# Results for crystals that contain oxygen: band gaps

Listed below are 9 crystals that contain oxygen together with their band gaps, as calculated with RPBE using Elk. The geometries had been optimized with PBEsol prior to the calculations reported here. Unlike the other columns, the mean atomic mass is obtained from the formula rather than from the calculations.

| crystal | structure | band gap (eV) | mean atomic mass (u) |
|---|---|---|---|
| Bi2SeO2 | I4/mmm | 0.588 | 105.8 |
| RbYTeO | Pmm2 | 0.467 | 79.5 |
| PbZrO3 | P4mm | 2.319 | 69.3 |
| AlTlO2 | Fd-3m | 2.331 | 65.8 |
| AlGaIn2O4 | P-3m1 | 0.000 | 48.8 |
| AlGaAg2O4 | P-3m1 | 1.174 | 47.1 |
| BaTiO3 | R3m | 2.408 | 46.6 |
| AlGaCu2O4 | P-3m1 | 1.408 | 36.0 |
| Na2LiSbO4 | P-6m2 | 0.000 | 29.8 |

Here the mean atomic mass varies without clear regard to the band gap.